Crystals that contain molybdenum: formation energy and mean nearest-neighbour distance

Here we look at 19 crystals that contain molybdenum. Their formation energy and mean nearest-neighbour distance were calculated with PBEsol in VASP and are given in the table. We list the mean atomic mass for reference. It is worked out from the formula, not from the calculations.

| crystal | structure | formation energy (eV/atom) | mean atomic mass (u) | mean nearest-neighbour distance (Å) |
|---|---|---|---|---|
| WMoO5 | Cmmm | -1.921 | 51 | 1.86 |
| ZrMoO5 | Pmn2_1 | -2.557 | 38 | 1.88 |
| MoGeC2 | P3m1 | 0.517 | 48 | 1.98 |
| MgMoO3 | Cmcm | -2.181 | 34 | 2.04 |
| Zr6HfMoO16 | I222 | -3.284 | 45 | 2.05 |
| TaNbCrMoC2 | P3m1 | -0.345 | 74 | 2.08 |
| RuMoN2 | P4/mmm | 0.205 | 56 | 2.12 |
| TiMo3N4 | Pm-3m | -0.692 | 49 | 2.14 |
| HfWMo2N2 | P4mm | -0.772 | 97 | 2.16 |
| ZrNbMo2N4 | Cmmm | -0.939 | 54 | 2.17 |
| Mg2MoBrN2 | P-6m2 | -0.608 | 42 | 2.21 |
| Mo2AsN | Pmm2 | -0.196 | 70 | 2.32 |
| RuMoP | P-62m | -0.298 | 76 | 2.41 |
| TiCo4Mo | Pmma | -0.170 | 63 | 2.42 |
| PdMoGe | P4/nmm | -0.133 | 92 | 2.57 |
| HfNb2MoAs4 | Pmm2 | -0.690 | 95 | 2.60 |
| TiAl4Ag2Mo | P4/mmm | -0.026 | 58 | 2.70 |
| WMo3 | R-3m | -0.004 | 118 | 2.71 |
| NbPt6Mo | P-6m2 | -0.472 | 170 | 2.72 |

The mean nearest-neighbour distance and the mean atomic mass mostly rise together here. Not every pair fits. TiAl4Ag2Mo has a mean nearest-neighbour distance of 2.70 Å and HfWMo2N2 one of 2.16 Å, so the mean nearest-neighbour distance of TiAl4Ag2Mo is larger, but the mean atomic mass of TiAl4Ag2Mo is lower: 58 u, compared with 97 u for HfWMo2N2. A similar exception appears for Mg2MoBrN2 and TaNbCrMoC2. Here the mean nearest-neighbour distance of Mg2MoBrN2 is larger, 2.21 Å against 2.08 Å for TaNbCrMoC2, but the mean atomic mass of Mg2MoBrN2 is lower: 42 u compared with 74 u. A similar mean nearest-neighbour distance does not mean a similar mean atomic mass: TiAl4Ag2Mo has 2.70 Å and WMo3 has 2.71 Å, but their mean atomic masses are 58 u and 118 u.